The lattice parameter a and formation energy of crystals of space group R3m that contain carbon

The table lists 8 crystals of space group R3m that contain carbon with their lattice parameter a and formation energy. All values were calculated with r2SCAN+rVV10 in VASP.

```
crystal,a (Å),formation energy (eV/atom)
Sn2C3,3.117,1.2249
Ge2C3,2.871,0.7906
Si2C3,2.776,0.5107
Si4Ge4Sn3C3,3.300,0.4129
GeC,3.237,0.3238
Si4Ge2PbC3,3.157,0.1220
Si4Ge2SnC3,3.141,0.1080
Ga2CS,3.474,-0.1930
```

The formation energy and the lattice parameter a tend to move in opposite directions. A higher formation energy usually comes with a smaller lattice parameter a. Si4Ge4Sn3C3 and Si4Ge2SnC3 go against this. Si4Ge4Sn3C3 has a higher formation energy (0.4129 eV/atom against 0.1080 eV/atom), yet its lattice parameter a is larger (3.300 Å against 3.141 Å).

Sn2C3 and Si2C3 form one more exception. The formation energy is higher for Sn2C3 (1.2249 eV/atom) than for Si2C3 (0.5107 eV/atom). The lattice parameter a, however, is larger for Sn2C3. It is 3.117 Å, compared with 2.776 Å for Si2C3. Down the group, the lattice parameter a rises without a break: Si2C3 2.776 Å, Ge2C3 2.871 Å, Sn2C3 3.117 Å.